# Crystals that contain phosphorus: volume per atom and density

For 12 crystals that contain phosphorus, the following table gives the volume per atom and density as calculated with MACE-MPA-0 in MACE 0.3.16. Unlike the other values, the mean atomic mass follows from the formula and requires no calculation.

```
crystal	structure	mean atomic mass (u)	volume per atom (Å³)	density (g/cm³)
Ga4SbAs2P	Pm	72.7	24.358	4.955
Ta2AsP	P-6m2	116.9	16.293	11.919
GaIn3SbAs2P	Pm	89.6	28.745	5.176
Al3InP4	P-4m2	40.0	22.060	3.008
TaNb3P4	Pm	72.9	16.945	7.149
Si2GeP4	P2_1/m	36.1	21.914	2.735
Ga4AsP3	Amm2	55.8	21.534	4.306
Ga3PN2	P3m1	44.7	14.320	5.182
Al2Ga4As3P3	Cm	54.2	22.296	4.037
Al2Ga3As2P3	R3m	50.6	21.896	3.837
CdSnAsP	R3m	84.3	27.937	5.008
Al5GaP6	Pmm2	32.5	20.728	2.607
```

The table shows a general tendency for the mean atomic mass to increase along with the density, although not in every case. Compared with Ga4SbAs2P, Ga3PN2 has a higher density, 5.182 g/cm³ against 4.955 g/cm³, but a mean atomic mass that is lower, 44.7 u against 72.7 u. Heavier atoms alone would make Ga4SbAs2P denser than Ga3PN2. The larger room they take up, 24.358 Å³ per atom compared with 14.320 Å³, reverses this and makes Ga4SbAs2P the less dense of the two. With 5.176 g/cm³ and 5.182 g/cm³, the density of GaIn3SbAs2P and Ga3PN2 is almost equal, while the mean atomic mass is 89.6 u for GaIn3SbAs2P and 44.7 u for Ga3PN2.